### Films with (110) faces: electron affinity, minimum direct gap and ionisation energy

In this exercise we examine 10 films with (110) faces. The table reports their electron affinity, minimum direct gap and ionisation energy, each calculated with HSE06@PBE as implemented in GPAW. It should be mentioned that the crystal structures had been relaxed with PBE before these values were calculated.

| crystal | crystal structure | film | electron affinity (eV) | minimum direct gap (eV) | ionisation energy (eV) |
|---|---|---|---|---|---|
| CdF2(110) | fluorite | 9.7 Å | 4.290 | 5.0 | 9.07 |
| LiCl(110) | rock salt | 20.0 Å | 1.345 | 6.4 | 7.78 |
| Ta2O5(110) | Cmmm | 14.9 Å | 3.545 | 4.7 | 7.68 |
| ZnBeO2(110) | I-42d | 6.1 Å | 3.313 | 4.6 | 7.67 |
| SnS2(110) | I-42d | 15.2 Å | 4.866 | 2.5 | 7.35 |
| CdS(110) | zinc blende | 6.3 Å | 3.975 | 2.6 | 6.57 |
| GaInN2(110) | I-42d | 3.4 Å | 4.005 | 2.7 | 6.35 |
| SiC(110) | zinc blende | 6.2 Å, H-capped | 2.328 | 3.4 | 5.78 |
| Na2Te(110) | – | 8 Å, Na at the surface | 2.518 | 2.7 | 5.09 |
| BaTe(110) | rock salt | 12.5 Å | 2.356 | 2.0 | 4.33 |

- A general tendency may be observed here: the larger the minimum direct gap, the higher, as a rule, the ionisation energy.
- The tendency does not hold in every case. Compare SiC(110) and SnS2(110): the former has the larger minimum direct gap (3.4 eV against 2.5 eV), but its ionisation energy is lower (5.78 eV against 7.35 eV).
- The highest ionisation energy in the table belongs to CdF2(110) (9.07 eV), the lowest to BaTe(110) (4.33 eV).